Computed Young's modulus, mean nearest-neighbour distance and bulk modulus across a set of crystals of space group P-3m1

This table reports the Young's modulus, mean nearest-neighbour distance and bulk modulus of 19 crystals of space group P-3m1, calculated with PET-OMAD-S using UPET.

| crystal | Young's modulus (GPa) | mean nearest-neighbour distance (Å) | bulk modulus (GPa) |
|---|---|---|---|
| TiMoN2 | 467.7 | 2.12 | 305 |
| ZrHf2C3 | 376.5 | 2.31 | 225 |
| Hf2VN3 | 332.4 | 2.16 | 257 |
| Al3Co2Rh | 250.8 | 2.45 | 184 |
| CaAl2C2 | 247.5 | 2.18 | 125 |
| YAlInN3 | 231.4 | 2.24 | 184 |
| SrAl2C2 | 225.4 | 2.23 | 115 |
| Sr2CaO3 | 149.4 | 2.49 | 95 |
| Sc2AlNi3 | 118.9 | 2.58 | 124 |
| CaMg2As2 | 87.4 | 2.72 | 51 |
| BaCd2P2 | 80.5 | 2.76 | 54 |
| Al2InPt | 74.4 | 2.57 | 78 |
| Cd5PbSe6 | 71.3 | 2.83 | 62 |
| Li13Ge5 | 61.8 | 2.58 | 34 |
| Ca3CdHg2 | 52.9 | 3.20 | 38 |
| MgTl2C2 | 46.7 | 2.36 | 62 |
| K2PdC2 | 41.0 | 2.10 | 36 |
| Ba2SrHg3 | 37.8 | 3.45 | 28 |
| Cs3Br2Cl | 22.9 | 3.60 | 16 |

At the upper end of the range of Young's modulus lies TiMoN2 with 467.7 GPa, and at the lower end Cs3Br2Cl with 22.9 GPa. Moving to entries with a higher Young's modulus, one usually finds that the bulk modulus is higher as well. One deviation concerns CaMg2As2 and Cd5PbSe6, where the Young's modulus is higher for CaMg2As2 (87.4 GPa, compared with 71.3 GPa for Cd5PbSe6) but the bulk modulus of CaMg2As2 (51 GPa) is lower than that of Cd5PbSe6 (62 GPa). A further counterexample is given by Li13Ge5 relative to MgTl2C2. Here the higher Young's modulus belongs to Li13Ge5 (61.8 GPa vs. 46.7 GPa), and yet Li13Ge5 has a lower bulk modulus, 34 GPa as opposed to 62 GPa.